# The change in volume per atom and distance to the site's neighbours of point defects in crystals that contain silicon

For this report I calculated the change in volume per atom and distance to the site's neighbours of 7 point defects in crystals that contain silicon with PBEsol, using GPAW 26.7.0, and the results are collected in the table.

| crystal | crystal structure | defect | change in volume (%) | mean distance to neighbours (Å) |
|---|---|---|---|---|
| Si2GeSn | P-4m2 | Bi-doped, +2% biaxial strain in the (001) plane, cell of 32 atoms | 0.374 | 2.687 |
| NbWSi4 | C2/m | 25% Hf, −3% biaxial strain in the (001) plane | 0.906 | 2.670 |
| Si3Ge5 | Cm | 16.7% Sb | 3.988 | 2.611 |
| CeMo2Si2C | Cmmm | Lu-doped, +1% biaxial strain in the (110) plane, cell of 24 atoms | −0.313 | 2.588 |
| CoSi2 | fluorite | Pd-doped, cell of 24 atoms | 2.609 | 2.445 |
| NiSi | Pmmn | 25% Al | 1.605 | 2.402 |
| Si3Ge | Cm | 11.1% B | −7.230 | 2.099 |

For these crystals, knowing the change in volume per atom does not tell me much about the distance to the site's neighbours. Of all the crystals in the table, Bi-doped Si2GeSn has the largest distance to the site's neighbours (2.687 Å) and Si3Ge with 11.1% B the smallest (2.099 Å).